## Results for copper-doped crystals: maximum gap near the Fermi level and distance to the site's neighbours

This memo covers 9 copper-doped crystals. For each one the table gives maximum gap near the Fermi level and distance to the site's neighbours, as calculated with PBEsol in the unnamed code.

| crystal | crystal structure | defect | max. gap near the Fermi level (eV) | mean distance to neighbours (Å) |
|---|---|---|---|---|
| ZnCdSeS | Pmm2 | Cu-doped, +0.75% biaxial strain in the (100) plane, cell of 32 atoms | 0.709 | 2.346 |
| TiO2 | I4_1/amd | Cu-doped, cell of 54 atoms | 1.476 | 1.924 |
| SnSb2Te4 | – | Cu-doped, sheet, cell of 28 atoms | 0.515 | 2.840 |
| MgCd2Se3 | Cmc2_1 | Cu-doped, cell of 24 atoms | 0.795 | 2.401 |
| Zn5HgTe5Se | P3m1 | Cu-doped, cell of 36 atoms | 0.332 | 2.505 |
| SiC | P3m1 | Cu-doped, cell of 70 atoms | 1.053 | 1.993 |
| Mg3Sb2 | P-3m1 | Cu-doped, −1.5% biaxial strain in the (0001) plane, cell of 45 atoms | 0.243 | 2.694 |
| LaAlO3 | R-3c | Cu-doped, cell of 70 atoms | 2.788 | 1.956 |
| GeO2 | P4_12_12 | Cu-doped, cell of 24 atoms | 2.294 | 1.810 |

The largest distance to the site's neighbours in the table belongs to Cu-doped SnSb2Te4, at 2.840 Å, and the smallest to Cu-doped GeO2, at 1.810 Å. Sorting by distance to the site's neighbours mostly sorts by maximum gap near the Fermi level in reverse: crystals with a larger distance to the site's neighbours generally show a smaller maximum gap near the Fermi level.

Compare Cu-doped SnSb2Te4 with Cu-doped Zn5HgTe5Se: Cu-doped SnSb2Te4 has the larger distance to the site's neighbours, 2.840 Å against 2.505 Å, and still its maximum gap near the Fermi level is larger, 0.515 eV against 0.332 eV. Averaged over the 3 crystals that contain oxygen, the distance to the site's neighbours is 1.897 Å. The others average 2.463 Å.